# Results for crystals of space group Cm: effective hole mass, band gap and volume per atom

Listed below are the calculated effective hole mass, band gap and volume per atom of 7 crystals of space group Cm. All values come from r2SCAN calculations carried out in VASP 6.6.1.

| crystal | hole mass (mₑ) | band gap (eV) | volume per atom (Å³) |
|---|---|---|---|
| Ga4SbAsP2 | 0.177 | 0.45 | 22.862 |
| Ga5In2As7 | 0.086 | 0.51 | 24.291 |
| ZnCd4HgTe3Se3 | 0.189 | 0.52 | 30.995 |
| Al3InSb3As | 0.174 | 0.72 | 28.999 |
| Rb2Au2I5Cl | 0.331 | 0.72 | 39.839 |
| Ge2Bi2Te3S2 | 0.479 | 0.80 | 31.795 |
| Cd6Te3Se2S | 0.262 | 0.94 | 31.301 |

- The effective hole mass ranges from 0.086 mₑ for Ga5In2As7 to 0.479 mₑ for Ge2Bi2Te3S2.
- As a general tendency, the effective hole mass is larger where the volume per atom is larger.
- One exception concerns Ga5In2As7 and Ga4SbAsP2. The volume per atom is larger for Ga5In2As7 (24.291 Å³) than for Ga4SbAsP2 (22.862 Å³), while the effective hole mass of Ga5In2As7, at 0.086 mₑ, is smaller than that of Ga4SbAsP2, at 0.177 mₑ.
- Although the volume per atom of Ge2Bi2Te3S2 (31.795 Å³) is close to that of Cd6Te3Se2S (31.301 Å³), their effective hole mass differs clearly: 0.479 mₑ against 0.262 mₑ.
- The mean effective hole mass is 0.146 mₑ for the 3 crystals that contain arsenic and 0.315 mₑ for the others.

Not all of the crystals considered here are necessarily accessible, since calculations of this kind do not decide that, and some exist only on paper.